Maximum shift of a host atom and outward shift of the neighbours across silicon vacancies

Calculated values of the maximum shift of a host atom and outward shift of the neighbours are reported here for 9 silicon vacancies. All calculations used PBE as implemented in GPAW.

| crystal | crystal structure | defect | max. shift of a host atom (Å) | mean outward shift of neighbours (Å) |
|---|---|---|---|---|
| Si3Ge4Sn | P3m1 | Si vacancy (site 1 of 6), cell of 47 atoms | 0.31 | -0.26 |
| SiGe2 | Pmn2_1 | Si vacancy (site 1 of 2), cell of 23 atoms | 0.39 | -0.23 |
| SnGeSiC | R3m | Si vacancy, −2% biaxial strain in the (0001) plane, cell of 27 atoms | 0.47 | -0.05 |
| WSi2 | P6_222 | Si vacancy, cell of 26 atoms | 0.19 | -0.04 |
| HfSiSe | P4/nmm | Si vacancy, cell of 23 atoms | 0.06 | 0.00 |
| Si2Ge | Cm | Si vacancy (site 2 of 8), cell of 23 atoms | 0.87 | 0.22 |
| MoSi3C4 | P3m1 | Si vacancy (site 1 of 3), cell of 31 atoms | 0.27 | 0.22 |
| SiC | P3m1 | Si vacancy (site 5 of 5), cell of 39 atoms | 0.31 | 0.26 |
| Si5Ge | P3m1 | Si vacancy (site 4 of 10), cell of 47 atoms | 0.68 | 0.42 |

No clear relation between outward shift of the neighbours and maximum shift of a host atom is evident in this table. Of all entries, the outward shift of the neighbours is largest for the Si vacancy in Si5Ge, at 0.42 Å, and smallest for the Si vacancy in Si3Ge4Sn, at -0.26 Å.